Films that contain arsenic: electron affinity, surface energy, ionisation energy and minimum direct gap

The table gives electron affinity, surface energy, ionisation energy and minimum direct gap for 11 films that contain arsenic, calculated with LDA in GPAW.

```
crystal           crystal structure    film  electron affinity (eV)  surface energy (J/m²)  ionisation energy (eV)  minimum direct gap (eV)
Ga2InAs3(010)                  Imm2  12.2 Å                   4.433                    0.8                    5.07                    0.764
GaAlAs2(11-20)                  R3m  10.0 Å                   4.635                    0.9                    5.33                    1.070
InAs(11-20)                wurtzite   8.5 Å                   4.224                    0.6                    5.28                    1.071
Al2InAs3(100)                 I-4m2   8.2 Å                   4.365                    0.8                    5.33                    1.361
Al3AsP2(100)                   Imm2   7.8 Å                   4.580                    1.0                    5.80                    1.558
Al2BiAs(11-20)                  R3m   4.2 Å                   3.807                    0.5                    5.32                    1.661
AlAs(10-10)                wurtzite   6.9 Å                   4.058                    0.8                    5.58                    1.693
Al2AsP(11-20)                  P3m1   9.8 Å                   4.135                    0.9                    5.76                    1.738
Hg2AsI(11-20)                   R3m   4.4 Å                   3.804                    0.2                    5.80                    2.022
Al2GaAsP2(11-20)               P3m1   3.9 Å                   4.014                    0.8                    5.94                    2.055
Al3As2P(100)                  I-4m2   3.9 Å                   3.939                    0.8                    5.87                    2.083
```

Al2GaAsP2(11-20) has the highest ionisation energy in the table, 5.94 eV. The lowest belongs to Ga2InAs3(010), with 5.07 eV. Where the ionisation energy is higher, the minimum direct gap is mostly larger too. An exception is Al3AsP2(100). Its ionisation energy, 5.80 eV, is higher than that of AlAs(10-10), 5.58 eV, but its minimum direct gap, 1.558 eV, is smaller than the 1.693 eV of AlAs(10-10). Mean ionisation energy: 5.84 eV for the 4 crystals that contain phosphorus, 5.39 eV for the others.